### Calculated maximum shift of a host atom and outward shift of the neighbours, point defects in crystals that contain cobalt

This entry records the maximum shift of a host atom and outward shift of the neighbours of 10 point defects in crystals that contain cobalt. The values came from EAM calculations run in LAMMPS.

```
crystal     crystal structure                                                             defect  max. shift of a host atom (Å)  mean outward shift of neighbours (Å)
Al5Co2Ni3                Cmmm        Ni-on-Al antisite (next to 6 Co and 2 Ni), cell of 40 atoms                           0.14                                   0.1
CoNiPt                   I4mm                                Pt-on-Ni antisite, cell of 27 atoms                           0.05                                   0.0
FeCoPd                   Imm2                                Pd-on-Co antisite, cell of 27 atoms                           0.03                                   0.0
Fe3CoNi8                 Cmmm       Co-on-Fe antisite (next to 2 Co and 10 Ni), cell of 24 atoms                           0.01                                   0.0
CoNi3                  I4/mmm                  Co-on-Ni antisite (site 1 of 2), cell of 32 atoms                           0.00                                   0.0
Fe2CoNi4Pd               Pmmm                                Ni-on-Fe antisite, cell of 32 atoms                           0.01                                   0.0
Fe2Co3Cu3                P4mm  Fe-on-Cu antisite (next to 2 Co, 6 Cu and 4 Fe), cell of 32 atoms                           0.03                                   0.0
FeCoNi6                P4/mmm               Ni vacancy (next to 4 Co and 8 Ni), cell of 31 atoms                           0.03                                   0.0
Fe6CoPt                  R-3m                                       Pt vacancy, cell of 31 atoms                           0.10                                   0.0
FeCo                CsCl type                                       Co vacancy, cell of 31 atoms                           0.07                                  -0.1
```

The maximum shift of a host atom ranged from 0.00 Å for the Co-on-Ni antisite in CoNi3 up to 0.14 Å for the Ni-on-Al antisite in Al5Co2Ni3. No clear tendency linked the maximum shift of a host atom to the outward shift of the neighbours among these crystals.